Calculated minimum optical phonon frequency, maximum zone-centre phonon frequency without LO shift, volume per atom and formation energy of crystals of space group R-3

Using SevenNet at the SevenNet-0 level, the minimum optical phonon frequency, maximum zone-centre phonon frequency without LO shift, volume per atom and formation energy were obtained for 21 crystals of space group R-3. They are listed below.

| crystal | min. optical phonon at Γ (cm⁻¹) | max. phonon at Γ, no LO shift (cm⁻¹) | volume per atom (Å³) | formation energy (eV/atom) |
|---|---|---|---|---|
| MgTiB2O6 | 219.0 | 1155.6 | 9.39 | -2.7214 |
| ScGaO3 | 158.3 | 634.8 | 10.99 | -2.6910 |
| AlGaO3 | 150.3 | 678.5 | 9.42 | -2.4475 |
| AlInO3 | 129.6 | 642.0 | 10.88 | -2.2668 |
| CdSiO3 | 108.2 | 755.8 | 10.70 | -2.0063 |
| CdSnO3 | 97.5 | 566.1 | 13.60 | -1.4733 |
| HfCdO3 | 93.2 | 623.9 | 13.57 | -2.5637 |
| LiBiO3 | 84.0 | 524.3 | 13.06 | -1.2351 |
| NbCo10Mo | 77.8 | 256.4 | 11.68 | -0.0640 |
| CuSnO3 | 76.8 | 523.7 | 11.65 | -1.0919 |
| SnPbB2O6 | 76.1 | 1145.3 | 12.48 | -2.0273 |
| La3Au4 | 34.8 | 102.2 | 26.13 | -0.8701 |
| La2AlGaO6 | 32.2 | 692.1 | 11.66 | -3.0240 |
| TlAgGe2O6 | 20.3 | 570.8 | 14.80 | -1.0918 |
| SnPb6Se7 | 18.1 | 121.8 | 29.81 | -0.5532 |
| LaNbSn2O6 | -59.0 | 663.0 | 15.95 | -2.2171 |
| Ta3RuO8 | -74.2 | 612.0 | 10.85 | -2.2401 |
| Nb3RuO8 | -92.8 | 516.4 | 10.90 | -2.0529 |
| PtSnBi2O6 | -99.7 | 494.1 | 14.31 | -1.0241 |
| Li2TaNbO6 | -105.9 | 858.8 | 11.00 | -2.6102 |
| NbSbH2O6 | -1576.1 | 1474.0 | 9.19 | -1.4440 |

Where the formation energy is higher, the maximum zone-centre phonon frequency without LO shift is mostly lower. The tendency does not hold for NbSbH2O6 and ScGaO3. Although NbSbH2O6 has the higher formation energy of the two (-1.4440 eV/atom, -2.6910 eV/atom), its maximum zone-centre phonon frequency without LO shift of 1474.0 cm⁻¹ is higher than the 634.8 cm⁻¹ of ScGaO3. Likewise, CdSiO3 and HfCdO3 do not follow the pattern. CdSiO3 has the higher formation energy, -2.0063 eV/atom against -2.5637 eV/atom. Its maximum zone-centre phonon frequency without LO shift, however, is higher than the one obtained for HfCdO3: 755.8 cm⁻¹ compared with 623.9 cm⁻¹. Averaged over the 18 crystals that contain oxygen, the formation energy is -2.0127 eV/atom, against -0.4958 eV/atom for the rest. The formation energy ranges from -3.0240 eV/atom for La2AlGaO6 to -0.0640 eV/atom for NbCo10Mo. Negative values in the phonon table are to be read as imaginary frequencies. Their presence shows that the structure, as given, is unstable.